Computed density, mean nearest-neighbour distance and formation energy of crystals that contain tantalum

Calculations with PET-OMat-S, run in UPET 0.3.1, gave the density, mean nearest-neighbour distance and formation energy of 15 crystals that contain tantalum, which are listed in the table. Unlike the other columns, the mean atomic mass did not come from the calculations. It followed directly from the formula.

<table>
<tr><th>crystal</th><th>density (g/cm³)</th><th>mean atomic mass (u)</th><th>mean nearest-neighbour distance (Å)</th><th>formation energy (eV/atom)</th></tr>
<tr><td>Ta2N3 (P-3m1)</td><td>12.7</td><td>81</td><td>1.865</td><td>−0.82</td></tr>
<tr><td>ZrTaC2 (P3m1)</td><td>10.2</td><td>74</td><td>2.274</td><td>−0.82</td></tr>
<tr><td>TiTa3C4 (C2/m)</td><td>12.0</td><td>80</td><td>2.205</td><td>−0.74</td></tr>
<tr><td>TaMo3N4 (C2/m)</td><td>10.6</td><td>66</td><td>2.175</td><td>−0.62</td></tr>
<tr><td>TaRh3 (Cu3Au type)</td><td>13.8</td><td>122</td><td>2.753</td><td>−0.61</td></tr>
<tr><td>ZrTi2TaSi4 (Pmmm)</td><td>6.2</td><td>60</td><td>2.605</td><td>−0.44</td></tr>
<tr><td>TaNbSe5 (Amm2)</td><td>5.5</td><td>96</td><td>2.509</td><td>−0.38</td></tr>
<tr><td>TaPd (P4/nmm)</td><td>14.3</td><td>144</td><td>2.711</td><td>−0.38</td></tr>
<tr><td>TaMnFe (Amm2)</td><td>12.5</td><td>97</td><td>2.469</td><td>−0.25</td></tr>
<tr><td>Ta3Ru (Cmcm)</td><td>15.6</td><td>161</td><td>2.723</td><td>−0.20</td></tr>
<tr><td>ZrTa3C4 (Pmm2)</td><td>11.8</td><td>85</td><td>2.269</td><td>−0.19</td></tr>
<tr><td>TaWMo (Fmm2)</td><td>15.3</td><td>154</td><td>2.739</td><td>−0.08</td></tr>
<tr><td>TaW4 (R-3m)</td><td>18.4</td><td>183</td><td>2.761</td><td>−0.08</td></tr>
<tr><td>ZrTa2 (I4/mmm)</td><td>12.6</td><td>151</td><td>2.875</td><td>0.09</td></tr>
<tr><td>Ta5C3 (P6_3/mcm)</td><td>15.4</td><td>118</td><td>2.325</td><td>0.09</td></tr>
</table>

With a formation energy of −0.62 eV/atom for TaMo3N4 and −0.61 eV/atom for TaRh3, the two crystals were close in formation energy, yet their mean atomic mass came out clearly apart, at 66 u and 122 u. Across the table, the mean atomic mass was generally higher for crystals whose formation energy was higher. Against this tendency, Ta5C3 had a higher formation energy than Ta3Ru (0.09 eV/atom against −0.20 eV/atom) but a mean atomic mass that was lower (118 u against 161 u). A further deviation appeared when ZrTi2TaSi4 was compared with Ta2N3. The mean atomic mass of ZrTi2TaSi4 came out lower (60 u against 81 u), although ZrTi2TaSi4 had the higher formation energy (−0.44 eV/atom against −0.82 eV/atom).